On the outward shift of the neighbours and maximum gap near the Fermi level of point defects in crystals that contain aluminium

The following table holds the outward shift of the neighbours and maximum gap near the Fermi level of 17 point defects in crystals that contain aluminium. Each value was obtained from a PBEsol calculation in VASP 6.6.1.

\begin{tabular}{lrrrr}
\hline
crystal & crystal structure & defect & mean outward shift of neighbours (Å) & max. gap near the Fermi level (eV) \\
\hline
AlAs & Imm2 & As-on-Al antisite, −1.6\% biaxial strain in the (110) plane, cell of 32 atoms & 0.13 & 0.3 \\
AlGaIn2As4 & Pmm2 & Al-on-Ga antisite, cell of 32 atoms & 0.00 & 0.3 \\
AlInBN3 & Cm & N vacancy (site 5 of 6), cell of 35 atoms & 0.01 & 0.3 \\
ScAlN2 & P4/mmm & Sc-on-Al antisite, cell of 32 atoms & 0.08 & 0.4 \\
InAlN2 & Cm & Al vacancy (site 2 of 3), cell of 35 atoms & 0.25 & 0.6 \\
AlSb & wurtzite & Al vacancy, +0.8\% biaxial strain in the (0001) plane, cell of 35 atoms & -0.26 & 0.6 \\
AlAgO2 & P6\_3/mmc & Al-on-Ag antisite, cell of 32 atoms & -0.09 & 0.9 \\
Al2SbAs & C222 & Sb-on-As antisite (site 2 of 2), cell of 24 atoms & 0.14 & 0.9 \\
Al10Sb5As4P & P1 & P-on-As antisite (site 4 of 4), cell of 40 atoms & -0.07 & 0.9 \\
Sc2AlIn2N5 & R3m & Al vacancy, cell of 39 atoms & 0.15 & 1.0 \\
Sc5Al3N8 & P-6m2 & Al-on-Sc antisite (site 3 of 3), cell of 48 atoms & -0.11 & 1.3 \\
AlGa2InP4 & I-42m & Al-on-Ga antisite, cell of 32 atoms & 0.00 & 1.4 \\
Al4Bi2O9 & Pbam & Al vacancy (4-fold site), cell of 29 atoms & 0.20 & 2.0 \\
LiAlSn2O6 & R3 & Li vacancy, cell of 39 atoms & 0.09 & 2.3 \\
Al2GaInO6 & R3 & Ga-on-In antisite, cell of 40 atoms & -0.11 & 3.1 \\
GaAl3N4 & Pm & Ga-on-Al antisite (site 1 of 3), cell of 32 atoms & 0.05 & 3.4 \\
Al2SiO5 & P-1 & Si vacancy (site 1 of 2), cell of 31 atoms & 0.16 & 4.4 \\
\hline
\end{tabular}

In these data, the outward shift of the neighbours and the maximum gap near the Fermi level appear unrelated. The 5 crystals that contain oxygen have a mean maximum gap near the Fermi level of 2.5 eV. The others average 0.9 eV.